**Table of minimum direct gaps for crystals of three elements**

Here we look at 14 crystals of three elements. The table shows their minimum direct gaps. We calculated these values with LDA (VWN), using FLEUR. Keep in mind how the structures were prepared. They were relaxed earlier with LDA. The mean atomic mass is not a calculated result. It follows directly from the chemical formula.

```
crystal,structure,minimum direct gap (eV),mean atomic mass (u)
AlBN2,P-4m2,3.0,16.45
TiSiO4,Cmmm,1.0,23.32
Sc3AlN4,Pm-3m,0.2,27.23
SiGeO4,Cmmm,3.3,27.45
MgZnO2,P4/mmm,3.2,30.42
NbAlO4,P-4m2,2.3,30.65
MgZn2O3,Imm2,1.5,33.84
AlGa2N3,P3m1,2.5,34.74
CaZrO3,P3m1,3.6,35.86
HfSiO4,Cmmm,1.8,45.10
TiBr2O,P4/mmm,0.6,55.92
BaClF,half-Heusler,5.9,63.93
PbClF,half-Heusler,4.0,87.22
Al2CdTe4,I-4,1.7,96.68
```

Does the minimum direct gap depend on the mean atomic mass here? The table gives no clear sign of it. Sc3AlN4 and SiGeO4 make an instructive pair. The mean atomic mass is 27.23 u for Sc3AlN4 and 27.45 u for SiGeO4. The minimum direct gap, however, is 0.2 eV for Sc3AlN4 and 3.3 eV for SiGeO4.